Calculated values: ionisation energy and electron affinity of single layers

This table covers 9 single layers. For each it gives ionisation energy and electron affinity, as calculated with HSE06+D3(BJ) using VASP 6.6.1. Before these calculations, all crystal structures had been relaxed with PBEsol.

| crystal | ionisation energy (eV) | electron affinity (eV) |
|---|---|---|
| BiSbN2F2 | 7.1 | 4.247 |
| GeSnS4 | 7.1 | 5.211 |
| BiAsN2F2 | 6.7 | 3.189 |
| SrBi2Se4 | 6.6 | 4.746 |
| GeSnSe4 | 6.2 | 5.316 |
| PbBi2Se4 | 6.2 | 4.888 |
| Bi5SbSe9 | 6.1 | 4.815 |
| BiPN2F2 | 6.0 | 2.323 |
| BiSb5Se9 | 5.8 | 4.735 |

The ionisation energy and the electron affinity show no clear relation here. At 5.316 eV, the electron affinity of GeSnSe4 is the largest here. The electron affinity of BiPN2F2, 2.323 eV, is the smallest.